Calculated data: formation energy, mean nearest-neighbour distance and density of 12 crystals that contain selenium. Method: PET-MAD-S 1.6. Program: UPET.

| crystal | structure | formation energy (eV/atom) | mean nearest-neighbour distance (Å) | density (g/cm³) |
|---|---|---|---|---|
| Cu3AgSe2 | R-3m | -0.0402 | 2.54 | 7.4 |
| Ge6Te3Se2S | C2/m | -0.0564 | 2.85 | 5.8 |
| Sn4Se5S3 | P1 | -0.4047 | 2.47 | 4.4 |
| HgPb2Se3 | P-3m1 | -0.4865 | 3.00 | 8.6 |
| ZnCu2SnSe3S | P1 | -0.5071 | 2.36 | 5.4 |
| Pb3Te2Se | P-3m1 | -0.5732 | 3.19 | 7.9 |
| ZnCd2HgSe4 | Pc | -0.6539 | 2.55 | 6.1 |
| Pb2SeS | Pmm2 | -0.6852 | 2.98 | 7.7 |
| In2CdSe4 | I-42m | -0.7338 | 2.62 | 5.4 |
| ZnCd5Se6 | R3 | -0.7754 | 2.57 | 5.5 |
| Zn3Cd5Se4S4 | Cm | -0.8129 | 2.49 | 5.0 |
| Zn2SeS | Cm | -0.9372 | 2.37 | 4.7 |

HgPb2Se3 has the highest density in the table, 8.6 g/cm³. Sn4Se5S3 has the lowest density, 4.4 g/cm³. The density follows the mean nearest-neighbour distance in most cases. A larger mean nearest-neighbour distance tends to mean a higher density. An example that breaks the trend is In2CdSe4, whose mean nearest-neighbour distance of 2.62 Å is larger than the 2.54 Å of Cu3AgSe2, but whose density of 5.4 g/cm³ is lower than the 7.4 g/cm³ of Cu3AgSe2. Cu3AgSe2 and ZnCd5Se6 have nearly the same mean nearest-neighbour distance, 2.54 Å and 2.57 Å. Their density differs clearly: 7.4 g/cm³ for Cu3AgSe2, 5.5 g/cm³ for ZnCd5Se6. Split the table by whether the crystals contain lead. The 3 that do have a mean density of 8.1 g/cm³. The others average 5.5 g/cm³.